**Formation energy and volume per atom of crystals that contain silicon**

The following table summarizes the formation energy and volume per atom of 8 crystals that contain silicon, as calculated with VASP 6.6.1 at the PBEsol level.

```
crystal       structure  formation energy (eV/atom)  volume per atom (Å³)
LaNbSi2O8         I-4m2                      -2.897                  11.8
HfSi4C5            P3m1                      -0.138                  11.3
SiGePb             Imma                       0.277                  27.1
Si4Sn3Pb5          P3m1                       0.318                  29.0
CdFe2SiO6         P-3m1                      -1.313                  10.6
Si5Sn3             Amm2                       0.149                  24.9
ScRe2SiC           Cmcm                      -0.337                  14.8
PtMoSi     half-Heusler                       0.042                  16.8
```

Among the crystals considered, Si4Sn3Pb5 has the highest formation energy, at 0.318 eV/atom, while the lowest formation energy, -2.897 eV/atom, is obtained for LaNbSi2O8. A larger volume per atom is generally accompanied by a higher formation energy, although the trend is not strict. An exception is found for LaNbSi2O8 and HfSi4C5. The volume per atom of LaNbSi2O8 is larger (11.8 Å³ against 11.3 Å³), yet its formation energy is lower (-2.897 eV/atom against -0.138 eV/atom).